Below are the volume per atom, elastic constant C44 and c-axis lattice thermal conductivity at 300 K of 10 crystals that contain antimony, all calculated in the unnamed plane-wave code at the PBEsol level.

```
crystal       structure  volume per atom (Å³)  C44 (GPa)  c-axis lattice thermal conductivity at 300 K (W/(m K))
Ga4SbAsP2         I-42m                  22.6       54.4                                                      22
Ga4SbAs2P           R3m                  23.4       35.3                                                      15
Al7Sb3As4           R3m                  25.5       29.6                                                      16
Ga4In2Sb3As3       P3m1                  27.4       26.2                                                      10
Ga3InSb2As2        P3m1                  27.0       25.5                                                      13
In6Sb2AsP3         P3m1                  28.8       22.0                                                       6
In6SbAs3P2         P3m1                  28.2       21.3                                                       7
AlIn2Sb2As         P3m1                  30.5       21.2                                                       8
In6SbAs4P          P3m1                  28.7       20.8                                                       8
GaIn6Sb7            R3m                  33.8       19.1                                                       8
```

At the extremes of elastic constant C44 stand Ga4SbAsP2 with 54.4 GPa and GaIn6Sb7 with 19.1 GPa. The volume per atom mostly falls as the elastic constant C44 rises: a higher elastic constant C44 tends to come with a smaller volume per atom. Compare Ga4In2Sb3As3 and Ga3InSb2As2: the elastic constant C44 is 26.2 GPa against 25.5 GPa, so higher for Ga4In2Sb3As3, but the volume per atom of Ga4In2Sb3As3, 27.4 Å³, is larger than the 27.0 Å³ of Ga3InSb2As2. Mean elastic constant C44: 22.3 GPa for the 7 crystals that contain indium, 39.8 GPa for the rest.